Computed lattice parameter a, density and band gap: crystals of space group P4/nmm that contain fluorine

We calculated the lattice parameter a, density and band gap for 7 crystals of space group P4/nmm that contain fluorine and collected the results in the table below. The method was vdW-DF-cx, and the program was SIESTA 5.4.2.

| crystal | a (Å) | density (g/cm³) | band gap (eV) |
|---|---|---|---|
| SrMgF4 | 3.794 | 3.90 | 5.964 |
| SrCdF4 | 3.961 | 5.19 | 3.779 |
| BaHgAsF | 4.461 | 8.00 | 0.000 |
| BaMgAsF | 4.404 | 4.60 | 1.728 |
| BaCdAsF | 4.409 | 6.23 | 1.025 |
| BaZnAsF | 4.230 | 5.87 | 0.377 |
| SrCaF4 | 3.978 | 3.77 | 7.043 |

- When we sorted the crystals by band gap, the lattice parameter a mostly went the other way: where the band gap was larger, the lattice parameter a was usually smaller.
- The trend did not hold for every pair. BaMgAsF had the larger band gap (1.728 eV against 0.377 eV), yet its lattice parameter a (4.404 Å) was larger than that of BaZnAsF (4.230 Å).
- The mean lattice parameter a was 3.911 Å for the 3 crystals that contain strontium and 4.376 Å for all the others.